For 14 crystals of space group P4/mmm, the mean nearest-neighbour distance, density and formation energy were calculated with PBE using VASP, and the table gives the results. The mean atomic mass comes from the chemical formula, not from the calculations.

| crystal | mean nearest-neighbour distance (Å) | density (g/cm³) | formation energy (eV/atom) | mean atomic mass (u) |
|---|---|---|---|---|
| AuBi | 3.17 | 13.941 | 0.0482 | 202.97 |
| AgRh3 | 2.68 | 11.600 | 0.1323 | 104.15 |
| WSiGe | 2.65 | 10.823 | −0.1003 | 94.85 |
| NaLi2TlTe3 | 2.99 | 4.512 | −0.4979 | 89.15 |
| MgCuSbBr | 2.68 | 5.129 | −0.2041 | 72.38 |
| CsHf2InO6 | 2.21 | 8.151 | −2.4351 | 70.07 |
| Zn2GaNi | 2.58 | 7.449 | −0.0944 | 64.79 |
| WSO2 | 2.03 | 5.923 | −1.4107 | 61.97 |
| MnFe5Co4 | 2.45 | 8.268 | −0.0174 | 56.99 |
| Fe13Ni3 | 2.47 | 8.058 | 0.0164 | 56.38 |
| Sc2ZrPbO6 | 2.15 | 6.205 | −2.4987 | 48.43 |
| Sr2CoNiO5 | 2.04 | 5.524 | −1.7578 | 41.43 |
| Al4NiCu | 2.47 | 4.034 | −0.2264 | 38.36 |
| Ni2Si5 | 2.38 | 4.410 | −0.1032 | 36.83 |

Crystals with a higher mean atomic mass mostly have a higher density as well. NaLi2TlTe3 and Fe13Ni3 run against this tendency: NaLi2TlTe3 has the higher mean atomic mass (89.15 u against 56.38 u), yet its density is lower, 4.512 g/cm³ against 8.058 g/cm³. NaLi2TlTe3 is less dense than Fe13Ni3 although its atoms are heavier. The reason is volume: each atom of NaLi2TlTe3 occupies 32.809 Å³, against 11.619 Å³ for Fe13Ni3. Since density is mean atomic mass over volume per atom, the extra volume outweighs the extra mass. The comparison of MgCuSbBr with MnFe5Co4 gives one more exception. Although MgCuSbBr has the higher mean atomic mass (72.38 u against 56.99 u), its density is lower than that of MnFe5Co4 (5.129 g/cm³ against 8.268 g/cm³). Volume per atom explains why MgCuSbBr is less dense than MnFe5Co4. It is 23.431 Å³ for MgCuSbBr and 11.446 Å³ for MnFe5Co4. With density defined as mean atomic mass over volume per atom, this outweighs the heavier atoms of MgCuSbBr.